The density of states near the Fermi level, basal-plane Drude plasma energy and basal-plane product of resistivity and mean free path of 6 crystals of two elements were calculated with AM05. The program was VASP 6.6.1. The results are in the table.

```
crystal,structure,DOS within 0.2 eV of the Fermi level (states/eV per atom),basal-plane Drude plasma energy (eV),basal-plane product of resistivity and mean free path (×10⁻¹⁶ Ω m²)
TaRe2,CdI2 type,0.76,8.414,5.3
CuAu,P4/mmm,0.27,7.854,8.6
NiRu,P4/mmm,1.35,7.764,4.3
VB2,P6/mmm,0.39,5.895,7.5
MoP,WC type,0.38,5.319,12.3
NbN,NiAs type,0.20,3.287,23.7
```

There is a trend. A higher density of states near the Fermi level tends to go with a smaller basal-plane product of resistivity and mean free path. Compare MoP and CuAu. The density of states near the Fermi level is higher for MoP, 0.38 states/eV per atom against 0.27 states/eV per atom. Still, the basal-plane product of resistivity and mean free path of MoP is larger, 12.3 ×10⁻¹⁶ Ω m² against 8.6 ×10⁻¹⁶ Ω m².